**Values of band gap and effective hole mass in a set of crystals of three elements**

The table lists the band gap and effective hole mass of 11 crystals of three elements, calculated with SCAN in GPAW.

| crystal | band gap (eV) | hole mass (mₑ) |
|---|---|---|
| Zn4SeS3 (P-43m) | 2.4 | 0.36 |
| SiGeO4 (Cmmm) | 3.8 | 1.29 |
| Mg2CdAs2 (P-3m1) | 0.6 | 0.37 |
| CaZn2P2 (P-3m1) | 1.1 | 0.24 |
| Zn3TeSe2 (I-4m2) | 1.5 | 0.25 |
| Mg3TeSe2 (I-4m2) | 2.6 | 0.77 |
| NaTaN2 (R-3m) | 1.6 | 0.36 |
| ZnCd3Te4 (P-43m) | 1.1 | 0.19 |
| Si3GeO8 (C2) | 5.4 | 2.36 |
| Al3As2P (I-4m2) | 1.8 | 0.29 |
| HfSiO4 (Cmmm) | 2.5 | 1.69 |

The largest effective hole mass in the table belongs to Si3GeO8 (2.36 mₑ), the smallest effective hole mass to ZnCd3Te4 (0.19 mₑ). A larger effective hole mass mostly goes with a larger band gap, though not in every case. The trend does not hold for Mg2CdAs2 and Zn3TeSe2, among others: Mg2CdAs2 has the larger effective hole mass of the two (0.37 mₑ against 0.25 mₑ) but a smaller band gap (0.6 eV against 1.5 eV).